Table of band gap, ionisation energy and surface energy for films that contain magnesium

Listed are 6 films that contain magnesium with their band gap, ionisation energy and surface energy, each calculated with PBEsol in GPAW.

| crystal | crystal structure | film | band gap (eV) | ionisation energy (eV) | surface energy (J/m²) |
|---|---|---|---|---|---|
| MgO(110) | rock salt | 7.4 Å | 1.96 | 4.65 | 2.356 |
| MgSe(10-10) | wurtzite | 14.6 Å | 2.55 | 6.24 | 0.467 |
| MgCdSeS(11-20) | R3m | 4.2 Å | 2.61 | 6.23 | 0.393 |
| MgS(11-20) | wurtzite | 6.0 Å | 3.24 | 6.22 | 0.630 |
| MgSiO3(100) | C2/m | 20.7 Å | 3.33 | 6.57 | 1.113 |
| MgTa2O6(100) | P4_2/mnm | 4.7 Å | 3.36 | 8.05 | 1.171 |

In the table, the largest band gap belongs to MgTa2O6(100) (3.36 eV) and the smallest band gap to MgO(110) (1.96 eV). As a tendency, crystals whose ionisation energy is higher also have a larger band gap. A counterexample is MgSe(10-10), whose ionisation energy of 6.24 eV is higher than the 6.22 eV of MgS(11-20), while its band gap, 2.55 eV, is smaller than the 3.24 eV found for MgS(11-20). MgSe(10-10) and MgS(11-20) have nearly the same ionisation energy, 6.24 eV and 6.22 eV, but clearly different values of band gap, 2.55 eV and 3.24 eV.